## Computed surface energy and band gap for films that contain tellurium

For 18 films that contain tellurium, the table gives the surface energy and band gap. These are calculated values, obtained with r2SCAN in the unnamed plane-wave code.

| crystal | crystal structure | film | surface energy (J/m²) | band gap (eV) |
|---|---|---|---|---|
| Ga2GeTe(110) | I-42d | 12.6 Å | 0.61 | 0.817 |
| Sc2GeTe3Se(010) | Imm2 | 14.5 Å | 0.31 | 0.468 |
| ZnBeTe2(110) | I-42d | 10.3 Å | 0.37 | 2.176 |
| Zn5TeSe2S2(100) | Imm2 | 8.0 Å | 0.40 | 1.990 |
| Cd4TeS3(11-20) | R-3m | 7.8 Å | 0.51 | 0.625 |
| NiTe(11-20) | NiAs type | 6.0 Å | 0.51 | 0.000 |
| MgZn2Hg2Te5(100) | I-4m2 | 8.9 Å | 0.24 | 1.308 |
| Cs2TeCl6(111) | Fm-3m | 18.1 Å | 0.08 | 2.945 |
| PbTe(11-20) | NiAs type | 11.2 Å | 0.37 | 0.177 |
| La4InTe3(100) | I4/mmm | 9.6 Å | 0.53 | 0.000 |
| Bi2TeO2(101) | I4/mmm | 7.6 Å | 0.41 | 1.155 |
| ZnCdTe2(010) | Cm | 6.6 Å | 0.30 | 2.005 |
| LaBiTeO2(100) | I4mm | 6.1 Å | 0.95 | 0.406 |
| Mg2Zn3TeSe4(11-20) | R3m | 8.2 Å | 0.35 | 2.606 |
| Cd2Hg3Te3Se2(010) | Cm | 9.2 Å | 0.20 | 1.178 |
| Ag2GeTeS2(100) | Imm2 | 8.3 Å | 0.28 | 1.307 |
| Zn4BeTe2Se3(100) | Imm2 | 8.1 Å | 0.34 | 2.210 |
| LaScTe(100) | P4/nmm | 4.4 Å | 0.93 | 0.000 |

In this table, LaBiTeO2(100) has the highest surface energy, at 0.95 J/m², and Cs2TeCl6(111) the lowest, at 0.08 J/m². The surface energy and the band gap tend to move in opposite directions, so a higher surface energy usually comes with a smaller band gap. One exception is Mg2Zn3TeSe4(11-20), with a surface energy of 0.35 J/m² and a band gap of 2.606 eV, compared with Cd2Hg3Te3Se2(010), with a surface energy of 0.20 J/m² and a band gap of 1.178 eV. Its surface energy is higher, but its band gap is larger. Averaged over the 3 crystals that contain lanthanum, the surface energy is 0.80 J/m². For the rest of the table it is 0.35 J/m².